What follows is a table of 9 crystals that contain selenium with their Poisson's ratio, shear modulus and elastic constant C13, each value calculated with PET-OMAD-S in UPET 0.3.1.

| crystal | Poisson's ratio | shear modulus (GPa) | C13 (GPa) |
|---|---|---|---|
| Cs5NaSe3 (P-62m) | 0.3828 | 2.76 | 1 |
| Mg2Cd4Te3Se3 (P3m1) | 0.3617 | 12.95 | 30 |
| Zn4Te2SeS (P3m1) | 0.3030 | 25.32 | 33 |
| Mg2TeSe (I-42d) | 0.3744 | 10.40 | 34 |
| Cd4TeSe2S (P3m1) | 0.3618 | 15.01 | 34 |
| Zn2SeS (P3m1) | 0.3047 | 31.36 | 40 |
| MgScSe2I (I-4m2) | 0.3481 | 14.32 | 40 |
| ScSe (NiAs type) | 0.2875 | 40.77 | 78 |
| Hf2Si2SeS (P4mm) | 0.2418 | 79.66 | 83 |

The elastic constant C13 ranges from 1 GPa for Cs5NaSe3 up to 83 GPa for Hf2Si2SeS. The elastic constant C13 follows the shear modulus fairly well, in the sense that crystals whose shear modulus is higher mostly have a higher elastic constant C13 too. Not every pair fits, though. Zn4Te2SeS has a shear modulus of 25.32 GPa and MgScSe2I one of 14.32 GPa, so Zn4Te2SeS is the one with the higher shear modulus, and still its elastic constant C13 of 33 GPa is lower than the 40 GPa of MgScSe2I.